The table below lists the substitution energy and density of states near the Fermi level of 6 titanium-doped crystals that contain iridium, all calculated with r2SCAN in the unnamed plane-wave code.

| crystal | crystal structure | defect | substitution energy (eV) | DOS within 0.4 eV of the Fermi level (states/eV per atom) |
|---|---|---|---|---|
| Zr2PtIr3Si4 | P-4m2 | Ti-doped, cell of 30 atoms | 1.22 | 0.4 |
| NbIr | P4/mmm | Ti-doped, cell of 32 atoms | -0.50 | 0.8 |
| CrIr3 | Cu3Au type | Ti-doped, cell of 32 atoms | -1.81 | 0.7 |
| TaIrO4 | Pmn2_1 | Ti-doped, cell of 24 atoms | -1.56 | 0.3 |
| Sc4Ir7Si6 | Im-3m | Ti-doped, cell of 34 atoms | 0.85 | 0.4 |
| VIr3 | Cu3Au type | Ti-doped, cell of 32 atoms | -1.16 | 0.5 |

For these entries, knowing the substitution energy does not allow the density of states near the Fermi level to be judged in any clear way. At the upper end of the range of density of states near the Fermi level lies Ti-doped NbIr with 0.8 states/eV per atom, and at the lower end Ti-doped TaIrO4 with 0.3 states/eV per atom.

The defects are neutral, and their energies refer to atoms exchanged with the pure elements.